**Calculated Poisson's ratio, static permittivity and density of crystals of space group P3m1**

Listed are 9 crystals of space group P3m1 and their Poisson's ratio, static permittivity and density. The calculations used PBE and were carried out in VASP 6.6.1.

\begin{tabular}{lrrr}
\hline
crystal & Poisson's ratio & static relative permittivity & density (g/cm³) \\
\hline
Mg6TeSe5 & 0.3424 & 8 & 3.30 \\
Mg4TeSe2S & 0.3442 & 8 & 3.12 \\
MgZnSe2 & 0.3265 & 9 & 4.07 \\
Zn2CdS3 & 0.3174 & 10 & 4.25 \\
Ga3AlN4 & 0.2461 & 10 & 5.28 \\
CsRbHfF6 & 0.3115 & 11 & 4.79 \\
Si4SnC5 & 0.1836 & 11 & 4.17 \\
AlCuNCl & 0.3363 & 13 & 4.09 \\
ScAlAs2 & 0.3823 & 13 & 3.51 \\
\hline
\end{tabular}

In most pairs of crystals, the one with the higher density has the lower Poisson's ratio. CsRbHfF6 and Si4SnC5 go against this. Although CsRbHfF6 has the higher density of the two (4.79 g/cm³ and 4.17 g/cm³), its Poisson's ratio of 0.3115 is higher than the 0.1836 of Si4SnC5. The density alone does not settle the Poisson's ratio. Si4SnC5 and AlCuNCl are close in density (4.17 g/cm³, 4.09 g/cm³) yet differ clearly in Poisson's ratio (0.1836, 0.3363).

PBE typically overestimates volumes slightly. As a result, the densities are slightly lower than measured.